Using r2SCAN+rVV10 in the unnamed plane-wave code, we calculated the volume per atom, maximum zone-centre phonon frequency without LO shift, minimum optical phonon frequency and band gap of 10 crystals of space group P-3m1, which the table below summarizes.

| crystal | volume per atom (Å³) | max. phonon at Γ, no LO shift (cm⁻¹) | min. optical phonon at Γ (cm⁻¹) | band gap (eV) |
|---|---|---|---|---|
| GeBi4Te7 | 33.5 | 152.13 | 11.59 | 0.78 |
| PtSnTe4 | 28.1 | 178.26 | 29.15 | 0.00 |
| Ge2As2Te5 | 27.4 | 194.48 | −75.00 | 0.30 |
| NbPt3S8 | 19.6 | 348.70 | −117.14 | 0.00 |
| TiSnS4 | 21.3 | 378.99 | 29.05 | 0.67 |
| Li2SnN2 | 9.9 | 596.00 | 264.74 | 2.57 |
| YSc2N3 | 12.4 | 638.54 | 151.65 | 0.32 |
| TiAlMoC | 13.4 | 652.59 | 96.95 | 0.00 |
| NiO2 | 9.6 | 682.12 | 533.51 | 1.27 |
| YAl2N3 | 10.3 | 740.01 | 143.60 | 0.93 |

A higher maximum zone-centre phonon frequency without LO shift is, in most cases, accompanied by a smaller volume per atom. TiAlMoC departs from this trend. Its maximum zone-centre phonon frequency without LO shift is higher than that of Li2SnN2 (652.59 cm⁻¹ against 596.00 cm⁻¹), yet its volume per atom is larger (13.4 Å³ against 9.9 Å³). Separating the 3 crystals that contain tellurium from the rest gives a mean volume per atom of 29.7 Å³ for this group and 13.8 Å³ for the remainder. In the table, imaginary phonon frequencies are listed as negative values. Their presence shows that the structure is unstable in the given form.